## Computed distance to the site's neighbours, maximum atomic spin moment and change in volume per atom of selected point defects in crystals that contain germanium

This section collects distance to the site's neighbours, maximum atomic spin moment and change in volume per atom for 8 point defects in crystals that contain germanium. All values are my own PBEsol results from VASP.

\begin{tabular}{lrrrrr}
\hline
crystal & crystal structure & defect & mean distance to neighbours (Å) & max. spin moment of an atom (μB) & change in volume (\%) \\
\hline
Ge3N4 & I-43d & B-doped, cell of 28 atoms & 1.60 & 0.1 & -3.715 \\
MnAlGe & P4/nmm & 25\% Co & 2.57 & 1.7 & -0.943 \\
SiGeO4 & Pmmm & 16.7\% Fe & 1.85 & 1.6 & -0.596 \\
LaCrGe3 & P6\_3/mmc & 25\% Sr & 3.15 & 1.6 & 0.666 \\
MgGeN2 & P3m1 & C-doped, +1.6\% biaxial strain in the (0001) plane, cell of 36 atoms & 1.83 & 0.4 & 0.767 \\
Si3Ge3N8 & P-6 & 6.25\% C & 1.82 & 0.4 & 1.520 \\
LiTaGeO5 & C2/c & Bi-doped, cell of 32 atoms & 2.10 & 0.2 & 3.036 \\
CeCu2Ge2 & I4/mmm & 10\% Bi & 2.68 & 0.6 & 3.471 \\
\hline
\end{tabular}

The maximum atomic spin moment is largest for MnAlGe with 25% Co and smallest for B-doped Ge3N4. I see a general tendency for maximum atomic spin moment and distance to the site's neighbours to increase together. MnAlGe with 25% Co goes against this. Its maximum atomic spin moment is larger than that of LaCrGe3 with 25% Sr (1.7 μB against 1.6 μB), yet its distance to the site's neighbours is smaller (2.57 Å against 3.15 Å). Among the 3 entries that contain nitrogen, the maximum atomic spin moment averages 0.3 μB. The remaining crystals average 1.1 μB.